### The outward shift of the neighbours and density of states near the Fermi level of silicon vacancies

The values in the table below are the outward shift of the neighbours and density of states near the Fermi level of 8 silicon vacancies, calculated with PBEsol using GPAW.

<table>
<tr><th>crystal</th><th>crystal structure</th><th>defect</th><th>mean outward shift of neighbours (Å)</th><th>DOS within 0.4 eV of the Fermi level (states/eV per atom)</th></tr>
<tr><td>Mo2SiGe3</td><td>Pmc2_1</td><td>Si vacancy, cell of 23 atoms</td><td>-0.049</td><td>0.41</td></tr>
<tr><td>HfSi</td><td>Pnma</td><td>Si vacancy, cell of 31 atoms</td><td>-0.029</td><td>0.41</td></tr>
<tr><td>MoSiC2</td><td>P6_3mc</td><td>Si vacancy, cell of 31 atoms</td><td>0.211</td><td>0.40</td></tr>
<tr><td>TaSiC2</td><td>P6_3mc</td><td>Si vacancy, cell of 31 atoms</td><td>0.168</td><td>0.35</td></tr>
<tr><td>HfSi2</td><td>Cmcm</td><td>Si vacancy (next to 4 Hf and 4 Si), cell of 29 atoms</td><td>-0.009</td><td>0.25</td></tr>
<tr><td>TaSi3C4</td><td>P3m1</td><td>Si vacancy (site 2 of 3), cell of 31 atoms</td><td>0.172</td><td>0.24</td></tr>
<tr><td>Si4Ge3C</td><td>Amm2</td><td>Si vacancy (next to 2 C), cell of 31 atoms</td><td>0.626</td><td>0.24</td></tr>
<tr><td>SiGe</td><td>Iba2</td><td>Si vacancy, cell of 31 atoms</td><td>-0.364</td><td>0.21</td></tr>
</table>

The outward shift of the neighbours and the density of states near the Fermi level do not seem to be connected in any obvious way here.